Substitution energy and distance to the site's neighbours computed for a set of silicon-doped crystals

This table gives computed substitution energy and distance to the site's neighbours for 13 silicon-doped crystals. The calculations used PET-OMAD-S as implemented in UPET.

```
crystal     crystal structure                      defect  substitution energy (eV)  mean distance to neighbours (Å)
Ta2GaC               P6_3/mmc  Si-doped, cell of 32 atoms                     3.477                             2.34
InCuTe2                 I-42d  Si-doped, cell of 32 atoms                     1.392                             2.63
Al3Ga2InP6                 Pm  Si-doped, cell of 24 atoms                     0.553                             2.29
LiGaAg2               Heusler  Si-doped, cell of 32 atoms                     0.335                             2.66
Al5Mo                  P6_322  Si-doped, cell of 36 atoms                     0.316                             2.76
Ge                   P4_32_12  Si-doped, cell of 24 atoms                     0.175                             2.43
TiAl3              Cu3Au type  Si-doped, cell of 64 atoms                     0.136                             2.76
Zr2Ir                  I4/mcm  Si-doped, cell of 24 atoms                    -0.229                             2.77
Ti4Co7Ge6               Im-3m  Si-doped, cell of 34 atoms                    -0.672                             2.29
Ge3C5                   P-43m  Si-doped, cell of 64 atoms                    -1.287                             1.89
Rh                        fcc  Si-doped, cell of 27 atoms                    -1.529                             2.64
Pd                        fcc  Si-doped, cell of 27 atoms                    -2.042                             2.69
Ag2CO3                 P2_1/m  Si-doped, cell of 36 atoms                    -2.977                             1.62
```

Among these crystals, the substitution energy is highest for Si-doped Ta2GaC (3.477 eV). It is lowest for Si-doped Ag2CO3 (-2.977 eV). The substitution energy and the distance to the site's neighbours show no clear relation in this table. All defects are neutral, and their energies are given for exchange of atoms with the pure elements.